Overview of the calculated maximum gap near the Fermi level and maximum atomic spin moment of point defects in crystals that contain germanium

The maximum gap near the Fermi level and maximum atomic spin moment reported here for 19 point defects in crystals that contain germanium are calculated values. They were obtained with VASP 6.6.1, using LDA.

```
crystal     crystal structure                                      defect  max. gap near the Fermi level (eV)  max. spin moment of an atom (μB)
Si9Ge3N16                  P1  N vacancy (site 7 of 16), cell of 27 atoms                               1.688                              0.23
Mg2TiGeO6                  R3           Ti interstitial, cell of 41 atoms                               2.299                              0.46
LuScTiGeO6                 R3                  Hf-doped, cell of 40 atoms                               1.701                              0.19
Mg2SiGeO6                  R3                  Cu-doped, cell of 40 atoms                               3.279                              0.61
Si2GeN4                P2_1/m                   S-doped, cell of 28 atoms                               1.696                              0.28
Ge3N4                    P31c                  Si-doped, cell of 28 atoms                               1.103                              0.23
SiGeN2O                    Cc                                    16.7% Al                               3.852                              0.12
MgGeN2                 Pna2_1                                     6.25% C                               2.206                              0.33
Si2GeO6                    C2                  Ga-doped, cell of 36 atoms                               4.603                              0.13
Zn2GeSnO6                  R3                                      25% Li                               2.388                              0.09
Si3Ge3N8                  P-6            N interstitial, cell of 29 atoms                               1.956                              0.32
Zr2SiGeO8                 I-4                   V-doped, cell of 24 atoms                               1.666                              0.94
GeSnO4                   Cmmm                Ge vacancy, cell of 23 atoms                               1.664                              0.46
GeSeS                       –         Se vacancy, sheet, cell of 35 atoms                               0.235                              0.00
Si5GeN8                    Pm                   C-doped, cell of 42 atoms                               2.820                              0.34
GeC7                    P-43m                  Ca-doped, cell of 64 atoms                               1.173                              0.30
ZrGeO4                  I-4m2                  Sc-doped, cell of 30 atoms                               3.249                              0.12
SiGeO4                     Pc                  Ga-doped, cell of 24 atoms                               4.190                              0.16
GeO2                   P3_221                                    11.1% Al                               3.376                              0.19
```

Within this set, the maximum atomic spin moments and maximum gaps near the Fermi level show no evident correlation. The maximum atomic spin moment ranges from 0.00 μB for the Se vacancy in GeSeS to 0.94 μB for V-doped Zr2SiGeO8.